Data brief on crystals of space group Pm that contain nitrogen: volume per atom, Young's modulus and longitudinal speed of sound

The table lists 11 crystals of space group Pm that contain nitrogen with their volume per atom, Young's modulus and longitudinal speed of sound. I calculated all values with SevenNet-l3i5 in SevenNet 0.13.0.

```
crystal	volume per atom (Å³)	Young's modulus (GPa)	longitudinal speed of sound (km/s)
Ta2W3C2N3	10.7	357.0	5.9
Hf4V2C3N3	11.1	334.6	6.1
Nb2WCN2	11.6	210.0	6.2
Al3As3N8	12.1	187.2	7.8
Al4PN3	12.5	177.7	9.0
HfTiRu2N2	12.3	174.0	5.6
Al2Ga2PN3	13.1	151.0	6.9
AlGa3PN3	13.3	146.5	6.4
Mg3Zn3W2N8	13.0	113.8	5.4
Zr2HfTiN2	15.2	91.3	5.2
GaIn3As2N2	20.1	50.7	3.8
```

I find the highest Young's modulus for Ta2W3C2N3 (357.0 GPa) and the lowest for GaIn3As2N2 (50.7 GPa). Where the volume per atom is larger, the Young's modulus is usually lower.

I note an exception in Al4PN3 and HfTiRu2N2. The volume per atom is 12.5 Å³ for Al4PN3 and 12.3 Å³ for HfTiRu2N2, and the Young's modulus is 177.7 GPa and 174.0 GPa, so the Young's modulus of Al4PN3 is higher. Averaged over the 3 crystals that contain carbon, the Young's modulus is 300.5 GPa, against 136.5 GPa for the rest.